Using the unnamed code at the r2SCAN+rVV10 level, we have calculated the maximum atomic spin moment and density of states near the Fermi level of 8 point defects in crystals that contain manganese. The results are collected in the table below. Structural relaxation was carried out beforehand at the PBEsol level.

| crystal | crystal structure | defect | max. spin moment of an atom (μB) | DOS within 0.4 eV of the Fermi level (states/eV per atom) |
|---|---|---|---|---|
| Mn3Ni2PtSb3 | P3m1 | O interstitial, cell of 37 atoms | 3.9 | 0.30 |
| Ba2Mn2Bi2O | P6_3/mmc | 8.33% Ga | 3.7 | 0.12 |
| MnNi | P4/mmm | Hg-doped, cell of 36 atoms | 3.6 | 0.54 |
| BaMn2As2 | I4/mmm | Ba vacancy, cell of 24 atoms | 3.6 | 0.32 |
| MnFeCoNi5 | P4/mmm | Co-on-Ni antisite (next to 4 Mn and 8 Ni), cell of 32 atoms | 3.4 | 0.59 |
| MnNiP | P-62m | As-doped, cell of 27 atoms | 2.9 | 0.56 |
| MnAl2Ni | P4/mmm | Mn-on-Ni antisite, cell of 32 atoms | 2.9 | 0.52 |
| MnO2 | P4_2/mnm | O interstitial, cell of 25 atoms | 2.4 | 0.07 |

Comparison of the maximum atomic spin moment with the density of states near the Fermi level reveals no consistent trend across these crystals. Values of the density of states near the Fermi level range from 0.07 states/eV per atom for the O interstitial in MnO2 to 0.59 states/eV per atom for the Co-on-Ni antisite in MnFeCoNi5.